### Young's modulus, minimum optical phonon frequency and bulk modulus of crystals of space group Pm that contain germanium

The table lists the Young's modulus, minimum optical phonon frequency and bulk modulus of 10 crystals of space group Pm that contain germanium, calculated with MACE-MPA-0 in MACE 0.3.16. Mean atomic masses come from the chemical formulas, not from the calculations.

| crystal | Young's modulus (GPa) | min. optical phonon at Γ (cm⁻¹) | bulk modulus (GPa) | mean atomic mass (u) |
|---|---|---|---|---|
| Ti4Ni4Si3Ge | 212 | 109 | 160.18 | 48.59 |
| Ni7IrSi6Ge2 | 183 | 81 | 158.75 | 57.30 |
| VPdPt2Si2Ge2 | 150 | 61 | 150.04 | 93.62 |
| Ni3PdSi3Ge | 170 | 109 | 149.22 | 54.92 |
| Co2NiPdGe4 | 153 | 91 | 132.89 | 71.69 |
| NiPd2IrGe4 | 129 | 75 | 130.80 | 94.28 |
| Li4Zn2SiGeO8 | 116 | 101 | 87.21 | 24.20 |
| Hf3Ge3N8 | 100 | 59 | 86.81 | 61.82 |
| GeSn6C | 37 | 33 | 39.87 | 99.61 |
| SiGe5Sb8 | 24 | 29 | 20.28 | 97.52 |

A higher minimum optical phonon frequency mostly goes with a lower mean atomic mass. Compared with Hf3Ge3N8, NiPd2IrGe4 has the higher minimum optical phonon frequency (75 cm⁻¹ against 59 cm⁻¹) and still the higher mean atomic mass (94.28 u against 61.82 u).

Some of these crystals exist only on paper, and calculations of this kind do not show which of them can be made.